**Calculated minimum optical phonon frequency, transverse speed of sound, bulk modulus and longitudinal speed of sound of crystals that contain selenium**

Each row is one of 9 crystals that contain selenium. The columns give the minimum optical phonon frequency, transverse speed of sound, bulk modulus and longitudinal speed of sound. These were calculated in UPET with PET-OMAD-S.

```
crystal              min. optical phonon at Γ (cm⁻¹)  transverse speed of sound (km/s)  bulk modulus (GPa)  longitudinal speed of sound (km/s)
CdSnSe2 (R-3m)                                 71.97                               1.9                59.5                                3.68
Cu2ZnSnSe4 (I-42m)                             59.15                               2.0                63.2                                4.07
AlInSe3 (R-3)                                  57.20                               2.2                70.9                                4.36
Zn2InAgSe4 (I-42m)                             48.49                               1.9                57.6                                3.91
MgWSe4 (P2/c)                                  34.09                               1.7                54.7                                3.54
Mg3ZnSe4 (P3m1)                                34.00                               2.0                49.1                                4.28
TlAgSe2 (I-42d)                                32.53                               1.4                47.8                                3.11
Cd4Te3Se (P-4m2)                               31.95                               1.5                42.1                                3.23
Mg2Hg2Te2SeS (Pmm2)                            15.53                               1.4                43.0                                3.19
```

The longitudinal speed of sound is highest for AlInSe3 (4.36 km/s) and lowest for TlAgSe2 (3.11 km/s). The transverse speed of sound and the longitudinal speed of sound tend to rise together. A higher transverse speed of sound mostly goes with a higher longitudinal speed of sound. Mean longitudinal speed of sound of the 3 crystals that contain zinc: 4.09 km/s. Mean longitudinal speed of sound of the others: 3.52 km/s.